**Crystals that contain sulfur: minimum direct gaps**

For 13 crystals that contain sulfur, the minimum direct gaps were obtained from HSE03 calculations carried out with VASP, and the results are collected in the following table. The crystal structures used in these calculations had previously been relaxed with PBEsol. Unlike the other columns, the mean atomic mass is determined by the formula alone and was not calculated.

```json
[
  {"crystal": "Na2S", "structure": "P6_3/mmc", "minimum direct gap (eV)": 2.56, "mean atomic mass (u)": 26},
  {"crystal": "LiScS2", "structure": "P-6m2", "minimum direct gap (eV)": 1.81, "mean atomic mass (u)": 29},
  {"crystal": "Zn3BeSeS3", "structure": "P3m1", "minimum direct gap (eV)": 2.98, "mean atomic mass (u)": 48},
  {"crystal": "Zr2SN2", "structure": "P6_3/mmc", "minimum direct gap (eV)": 2.41, "mean atomic mass (u)": 49},
  {"crystal": "Ga2CdS4", "structure": "I-4", "minimum direct gap (eV)": 3.18, "mean atomic mass (u)": 54},
  {"crystal": "RuS2", "structure": "Pa-3", "minimum direct gap (eV)": 1.73, "mean atomic mass (u)": 55},
  {"crystal": "BaTiS3", "structure": "P4mm", "minimum direct gap (eV)": 0.82, "mean atomic mass (u)": 56},
  {"crystal": "Zn2SeS", "structure": "P3m1", "minimum direct gap (eV)": 2.53, "mean atomic mass (u)": 60},
  {"crystal": "CdS", "structure": "zinc blende", "minimum direct gap (eV)": 1.98, "mean atomic mass (u)": 72},
  {"crystal": "CsLaS2", "structure": "R-3m", "minimum direct gap (eV)": 3.28, "mean atomic mass (u)": 84},
  {"crystal": "BaS", "structure": "NiAs type", "minimum direct gap (eV)": 3.16, "mean atomic mass (u)": 85},
  {"crystal": "MgPbSeS", "structure": "P3m1", "minimum direct gap (eV)": 2.21, "mean atomic mass (u)": 86},
  {"crystal": "ZnPbSeS", "structure": "P3m1", "minimum direct gap (eV)": 1.90, "mean atomic mass (u)": 96}
]
```

Of all the entries, CsLaS2 shows the largest minimum direct gap (3.28 eV) and BaTiS3 the smallest (0.82 eV). The values of the minimum direct gap and the mean atomic mass vary independently of each other in this table, as far as can be seen. For Na2S the minimum direct gap is 2.56 eV and for Zn2SeS it is 2.53 eV, nearly the same value, but the mean atomic mass is 26 u for the former and 60 u for the latter.